# Calculated mean nearest-neighbour distance and density of crystals that contain lutetium

We calculated the mean nearest-neighbour distance and density of 8 crystals that contain lutetium with PET-OMAD-S+D3(BJ) in UPET, and the table summarizes the results. Keep in mind that the mean atomic mass is taken from the formula and is not an outcome of the calculations.

```
crystal             mean nearest-neighbour distance (Å)  mean atomic mass (u)  density (g/cm³)
K2LuAgI6 (Fm-3m)                                 3.1194                   112              4.9
Na2LuAgI6 (Fm-3m)                                3.1097                   109              4.8
Lu2GaInSe6 (P-6m2)                               2.6025                   101              6.6
Ba2LuTaO6 (Fm-3m)                                2.1854                    73              8.5
LuTaO4 (P-4m2)                                   2.0739                    70             10.7
LuNbO4 (C2/m)                                    1.9438                    55              6.3
LuYV2O8 (I-4m2)                                  1.7943                    41              5.3
LuScV2O8 (I-4m2)                                 1.7789                    37              5.2
```

Of all the crystals listed, K2LuAgI6 has the largest mean nearest-neighbour distance, at 3.1194 Å. The smallest value belongs to LuScV2O8, at 1.7789 Å. Here the mean atomic mass and the mean nearest-neighbour distance put the crystals in precisely the same order.